### Computed density of states near the Fermi level and formation energy of crystals that contain molybdenum

We calculated density of states near the Fermi level and formation energy for 15 crystals that contain molybdenum with r2SCAN in VASP, and the results are collected in the table below. The mean atomic mass column is worked out from the formula and is not an output of the calculations.

```
crystal     structure  mean atomic mass (u)  DOS within 0.2 eV of the Fermi level (states/eV per atom)  formation energy (eV/atom)
MoSb          WC type                108.86                                                        0.4                       0.238
Pd4Mo            I4/m                104.33                                                        0.8                      -0.086
PtMo3           Pm-3n                120.73                                                        1.0                      -0.113
TaMo             R-3m                138.45                                                        0.8                      -0.115
Ta5W4Mo        P4/mmm                173.61                                                        0.7                      -0.118
TaNb4Mo5       P4/mmm                103.23                                                        0.6                      -0.147
TaWMoC2           R3m                 96.95                                                        0.5                      -0.157
TaWMo2C4         P3m1                 75.59                                                        0.3                      -0.232
WMoSbP3            Cm                 82.41                                                        0.2                      -0.242
Ti2WMoSi4        Pmm2                 60.98                                                        0.4                      -0.283
ZrTiMoSi6          P2                 44.84                                                        0.3                      -0.465
TiNb3Mo2C3       P3m1                 61.61                                                        0.5                      -0.506
Ta2NbMoC2        P3m1                 95.80                                                        0.3                      -0.560
ZrMo2N3          Immm                 54.19                                                        0.5                      -0.801
GaMoO4           Cmmm                 38.28                                                        0.2                      -2.083
```

Sorting by mean atomic mass mostly sorts by formation energy as well: crystals with a higher mean atomic mass generally show a higher formation energy. The trend breaks for Ta5W4Mo and MoSb. With 173.61 u against 108.86 u, the mean atomic mass of Ta5W4Mo is higher, while its formation energy of -0.118 eV/atom is lower than the 0.238 eV/atom of MoSb. For formation energy, the range runs from -2.083 eV/atom for GaMoO4 up to 0.238 eV/atom for MoSb.